Calculations with PBE in the unnamed plane-wave code gave the effective electron mass, bulk modulus and shear modulus of 6 crystals of space group C2/c. The table shows the results. The mean atomic mass is set by the formula of each crystal. The calculations do not affect it.

<table>
<tr><th>crystal</th><th>electron mass (mₑ)</th><th>bulk modulus (GPa)</th><th>shear modulus (GPa)</th><th>mean atomic mass (u)</th></tr>
<tr><td>ScNbO4</td><td>1.50</td><td>145.95</td><td>48.0</td><td>33.64</td></tr>
<tr><td>Ba2MnO3</td><td>1.25</td><td>69.30</td><td>30.6</td><td>62.93</td></tr>
<tr><td>BaCuAgO2</td><td>1.22</td><td>59.51</td><td>18.7</td><td>68.15</td></tr>
<tr><td>NaLiAg2O2</td><td>1.05</td><td>53.54</td><td>17.0</td><td>46.28</td></tr>
<tr><td>Zr2PtSnS8</td><td>0.73</td><td>34.22</td><td>20.6</td><td>62.73</td></tr>
<tr><td>YScAlN3</td><td>0.32</td><td>180.10</td><td>100.0</td><td>33.81</td></tr>
</table>

In this set, the bulk modulus does not follow the effective electron mass in any clear way.